**Calculated longitudinal speed of sound, bulk modulus and density for crystals of space group Imm2 that contain nitrogen**

We ran PET-OMAD-S calculations in UPET on 15 crystals of space group Imm2 that contain nitrogen, and the table shows the resulting longitudinal speed of sound, bulk modulus and density.

```
crystal	longitudinal speed of sound (km/s)	bulk modulus (GPa)	density (g/cm³)
W5MoN6	5.8	354	15.11
Hf2NbCN2	6.3	262	11.95
Hf2TiCN2	6.4	239	11.19
ZrHf3TiN5	6.3	246	11.16
ZrHfNbN3	6.7	260	9.97
LuScInN3	6.4	195	8.57
Zr3Hf3N8	6.6	212	8.32
Ti2MoCN2	8.4	269	6.64
In2B3N5	8.0	238	6.20
Ti2VCN2	9.4	272	5.64
YSc3InN5	7.9	185	5.62
Ga3AsPN	5.5	94	5.19
AlIn6BP6N2	5.3	85	4.85
Sc3AlN4	8.6	169	3.66
Al3AsPN	7.1	100	3.25
```

W5MoN6 shows the highest density in this set, 15.11 g/cm³, and Al3AsPN the lowest, 3.25 g/cm³. On the whole, the density follows the bulk modulus: where the bulk modulus is higher, the density tends to be higher too. Ti2VCN2 and Hf2TiCN2 break the pattern: Ti2VCN2 has the higher bulk modulus of the two (272 GPa versus 239 GPa), and still its density (5.64 g/cm³) is lower than that of Hf2TiCN2 (11.19 g/cm³). Hf2TiCN2 and In2B3N5 match closely in bulk modulus (239 GPa versus 238 GPa) but are well apart in density, where Hf2TiCN2 has 11.19 g/cm³ and In2B3N5 has 6.20 g/cm³. For the 3 crystals that contain aluminium, the density averages 3.92 g/cm³, whereas the other crystals come to 8.80 g/cm³ on average.